**Crystals of space group Pmm2: lattice parameter c and volume per atom**

We calculate the lattice parameter c and volume per atom of 6 crystals of space group Pmm2 with rSCAN, running GPAW 26.7.0, and collect the results in this table. The calculations do not produce the mean atomic mass. We compute it from the formula. These calculations do not show whether all of these crystals can be made, and some exist only on paper.

```
crystal    c (Å)  mean atomic mass (u)  volume per atom (Å³)
GaB5As6   4.9435                    48                  15.0
Si7Ge     5.4600                    34                  20.4
ScCuTeS   4.5042                    67                  21.7
AlGaAsP   5.5704                    51                  21.7
Al5GaAs6  5.6733                    55                  22.9
AlInAsP   5.7848                    62                  24.1
```

AlInAsP has the largest lattice parameter c in the table, at 5.7848 Å, and ScCuTeS has the smallest, at 4.5042 Å. In most cases, a crystal whose lattice parameter c is larger also has a larger volume per atom. Si7Ge and ScCuTeS run against this tendency: Si7Ge has the larger lattice parameter c (5.4600 Å against 4.5042 Å), yet its volume per atom is smaller (20.4 Å³ against 21.7 Å³). The mean lattice parameter c is 5.6762 Å among the 3 crystals that contain aluminium and 4.9692 Å among the others.